## Calculated elastic constant C13, elastic constant C11, basal-plane thermal expansion coefficient at 300 K and elastic constant C12 of crystals that contain chlorine

The elastic constant C13, elastic constant C11, basal-plane thermal expansion coefficient at 300 K and elastic constant C12 given here for 12 crystals that contain chlorine come from PBEsol calculations in Quantum ESPRESSO 7.5.

| crystal | C13 (GPa) | C11 (GPa) | basal-plane thermal expansion coefficient at 300 K (×10⁻⁶/K) | C12 (GPa) |
|---|---|---|---|---|
| PbClF (P4/nmm) | 45.56 | 88.1 | 30.45 | 46.4 |
| SrClF (P4/nmm) | 42.11 | 92.8 | 26.07 | 29.1 |
| BaClF (P4/nmm) | 38.32 | 77.4 | 26.00 | 26.9 |
| Ba2NCl (R-3m) | 32.20 | 71.2 | 16.39 | 30.9 |
| Ca2NCl (R-3m) | 30.82 | 135.2 | 14.15 | 38.1 |
| Sr2NCl (R-3m) | 29.86 | 102.6 | 14.60 | 31.7 |
| AlCl3 (R-3c) | 28.26 | 74.4 | 20.34 | 8.9 |
| BaICl (P4/nmm) | 22.18 | 43.5 | 33.06 | 19.0 |
| Ca2PCl (R-3m) | 21.81 | 81.2 | 19.46 | 25.3 |
| BeCl2 (P3_121) | 12.82 | 31.3 | 30.62 | 12.8 |
| K2NiCl4 (P4/mmm) | 9.03 | 31.5 | 34.56 | 3.9 |
| K2PtCl4 (P4/mmm) | 8.12 | 31.5 | 30.86 | 6.4 |

The basal-plane thermal expansion coefficient at 300 K is largest for K2NiCl4 and smallest for Ca2NCl, at 34.56 ×10⁻⁶/K and 14.15 ×10⁻⁶/K. Basal-plane thermal expansion coefficient at 300 K and elastic constant C11 tend to run opposite ways: a larger basal-plane thermal expansion coefficient at 300 K mostly means a lower elastic constant C11. PbClF is an exception: its basal-plane thermal expansion coefficient at 300 K is larger than that of Ba2NCl (30.45 ×10⁻⁶/K against 16.39 ×10⁻⁶/K), yet its elastic constant C11 is higher (88.1 GPa against 71.2 GPa). For PbClF the basal-plane thermal expansion coefficient at 300 K is 30.45 ×10⁻⁶/K and the elastic constant C11 is 88.1 GPa. For BeCl2 they are 30.62 ×10⁻⁶/K and 31.3 GPa, so only the elastic constant C11 differs clearly. Down the group, the basal-plane thermal expansion coefficient at 300 K increases step by step: Ca2NCl 14.15 ×10⁻⁶/K, Sr2NCl 14.60 ×10⁻⁶/K, Ba2NCl 16.39 ×10⁻⁶/K.